# Calculated elastic constant C11 and elastic constant C12 for crystals with the half-Heusler structure

VASP calculations at the PBE level provide the elastic constant C11 and elastic constant C12 listed here for 11 crystals with the half-Heusler structure. The column for mean atomic mass is derived from the formula alone.

| crystal | C11 (GPa) | C12 (GPa) | mean atomic mass (u) |
|---|---|---|---|
| VCoSi | 319.6 | 129 | 45.99 |
| NbFeSb | 311.9 | 95 | 90.17 |
| TiFeP | 236.8 | 117 | 44.90 |
| TiNiSb | 201.5 | 87 | 76.11 |
| AlCuRu | 133.7 | 122 | 63.87 |
| YPdBi | 124.0 | 55 | 134.77 |
| GaCuSi | 98.9 | 78 | 53.78 |
| GaAgSi | 82.8 | 62 | 68.56 |
| GaAuSi | 81.2 | 76 | 98.26 |
| KInSn | 43.8 | 10 | 90.88 |
| LiMgHg | 28.0 | 27 | 77.28 |

Elastic constant C12 ranges from 10 GPa for KInSn to 129 GPa for VCoSi. Crystals with a higher elastic constant C12 mostly have a higher elastic constant C11 as well. AlCuRu and NbFeSb go against this tendency. The elastic constant C12 of AlCuRu is higher (122 GPa against 95 GPa), but its elastic constant C11 is lower (133.7 GPa against 311.9 GPa). Elastic constant C12 follows no single direction along GaCuSi 78 GPa, GaAgSi 62 GPa, GaAuSi 76 GPa, where one element moves down its group.